Calculated minimum direct gaps of crystals of space group Pmm2 that contain oxygen

Listed in the table are the minimum direct gaps of 12 crystals of space group Pmm2 that contain oxygen, computed with PBE using the CP2K code. Before these calculations, the structures had been relaxed with another method, PBEsol. Do not mistake the mean atomic mass for a computed property, because it comes straight from the formula of each crystal.

| crystal | mean atomic mass (u) | minimum direct gap (eV) |
|---|---|---|
| KLuHf2O6 | 66.7 | 4.384 |
| NaLaHf2O6 | 61.5 | 4.053 |
| CaHf2PbO6 | 70.0 | 3.619 |
| SrMgZrHfO6 | 47.8 | 3.319 |
| LiInSi2O6 | 27.4 | 3.070 |
| ScTaPb2O6 | 73.6 | 2.728 |
| Zr2HfSnO8 | 50.6 | 2.571 |
| Ba2TiSnO6 | 53.7 | 2.500 |
| Ba2TaBiO6 | 76.1 | 2.227 |
| Sr2TaBiO6 | 66.1 | 2.090 |
| Ca2TaBiO6 | 56.6 | 1.968 |
| BaTi2SnO6 | 44.8 | 1.548 |

At one end of the range is KLuHf2O6, whose minimum direct gap is largest in the table at 4.384 eV, and at the other end is BaTi2SnO6, whose minimum direct gap is smallest, at 1.548 eV. We looked for a connection between mean atomic mass and minimum direct gap in these data but found none that is clear.